For 9 point defects in crystals that contain arsenic, the change in volume per atom and distance to the site's neighbours were computed at the PET-OMAD-S level with UPET. The values are given in the table.

```
crystal      crystal structure                     defect  change in volume (%)  mean distance to neighbours (Å)
LaAs                 rock salt                   6.25% Sn                 1.126                           3.1788
TaSiAs                  P4/nmm                     25% Zr                 2.501                           2.7259
AlGa6As5P2                 R3m                   16.7% Se                 0.909                           2.5638
Ga6Sb2AsP3                  Pm  S-doped, cell of 24 atoms                 0.808                           2.5163
Ga4In2AsP5                  Pm                     20% Ge                 2.123                           2.4854
Al4AsP3                    R3m  S-doped, cell of 32 atoms                −1.010                           2.4375
LaOs4As12                 Im-3  P-doped, cell of 34 atoms                −0.640                           2.4331
Al2Ga2BiAs3                 Pm  P-doped, cell of 32 atoms                −0.780                           2.4143
AlGaAsP                   Pmm2                   12.5% Zn                −0.129                           2.3877
```

The extremes of the distance to the site's neighbours were 3.1788 Å for LaAs with 6.25% Sn and 2.3877 Å for AlGaAsP with 12.5% Zn. Across the table, the change in volume per atom and the distance to the site's neighbours mostly increased together. Against this tendency, the change in volume per atom of AlGaAsP with 12.5% Zn (−0.129 %) exceeded that of S-doped Al4AsP3 (−1.010 %), while the distance to the site's neighbours of AlGaAsP with 12.5% Zn, at 2.3877 Å, was smaller than that of S-doped Al4AsP3, at 2.4375 Å. A second deviation was observed for Ga4In2AsP5 with 20% Ge, whose change in volume per atom of 2.123 % exceeded the 0.909 % of AlGa6As5P2 with 16.7% Se, and whose distance to the site's neighbours of 2.4854 Å was nonetheless smaller than that of AlGa6As5P2 with 16.7% Se (2.5638 Å). Grouping the crystals showed a mean distance to the site's neighbours of 2.4735 Å for the 5 that contain gallium, against 2.6938 Å for all others.